**Calculated density of states near the Fermi level and work function across sheets that contain tellurium**

Covered here: 10 sheets that contain tellurium, each with its density of states near the Fermi level and work function as calculated by LDA in PySCF. Relaxation of the structures had been done with PBE+D3(BJ) ahead of these runs.

\begin{tabular}{lrrr}
\hline
crystal & form & DOS within 0.2 eV of the Fermi level (states/eV per atom) & work function (eV) \\
\hline
As2TeC2 & 2 layers & 0.22 & 4.718 \\
ZrTeSe & turned 180°, Se over Te & 0.24 & 5.199 \\
WMoTe4 & 3 layers & 0.24 & 4.603 \\
HfTe2 & 3 layers & 0.27 & 5.004 \\
ZrTe2 & 3 layers & 0.32 & 5.140 \\
MoTe2 & 3 layers & 0.32 & 4.692 \\
B2TeS2 & single layer & 0.32 & 3.791 \\
MoTeSe & single layer & 0.33 & 4.886 \\
In2Te3 & single layer & 0.41 & 5.499 \\
TaVTe4 & single layer & 0.54 & 4.657 \\
\hline
\end{tabular}

Values of density of states near the Fermi level range from 0.22 states/eV per atom for As2TeC2 up to 0.54 states/eV per atom for TaVTe4. No clear relation between density of states near the Fermi level and work function appears in this table.